Calculations with PBEsol in VASP provided the outward shift of the neighbours, defect formation energy and maximum shift of a host atom for the 7 tin vacancies in the following table.

| crystal | crystal structure | defect | mean outward shift of neighbours (Å) | defect formation energy (eV) | max. shift of a host atom (Å) |
|---|---|---|---|---|---|
| SiSnC2 | P6_3mc | Sn vacancy, cell of 31 atoms | 0.065 | 5.6 | 0.159 |
| BeCdSn2As4 | I-42m | Sn vacancy, cell of 31 atoms | -0.383 | 3.5 | 0.395 |
| GeSn | P-3m1 | Sn vacancy (next to 4 Ge), cell of 31 atoms | -0.357 | 2.4 | 0.683 |
| Si3Sn | R3m | Sn vacancy, cell of 27 atoms | -0.598 | 2.3 | 0.761 |
| Si2Sn | P3m1 | Sn vacancy (site 2 of 4), cell of 35 atoms | -0.746 | 2.1 | 0.820 |
| SiSn | P3m1 | Sn vacancy (site 1 of 3), cell of 23 atoms | -0.784 | 2.2 | 2.559 |
| Si2Sn3 | Cm | Sn vacancy (site 1 of 6), cell of 29 atoms | -0.673 | 2.6 | 2.575 |

On the whole, the defect formation energy follows the outward shift of the neighbours, with a larger outward shift of the neighbours usually accompanied by a higher defect formation energy. Compared with the Sn vacancy in BeCdSn2As4, the Sn vacancy in GeSn has the larger outward shift of the neighbours (-0.357 Å against -0.383 Å), but its defect formation energy, 2.4 eV, is lower than the 3.5 eV of the Sn vacancy in BeCdSn2As4. For defect formation energy, the extremes are the Sn vacancy in SiSnC2 with 5.6 eV and the Sn vacancy in Si2Sn with 2.1 eV. The defects are neutral, and their energies are for atoms exchanged with the pure elements.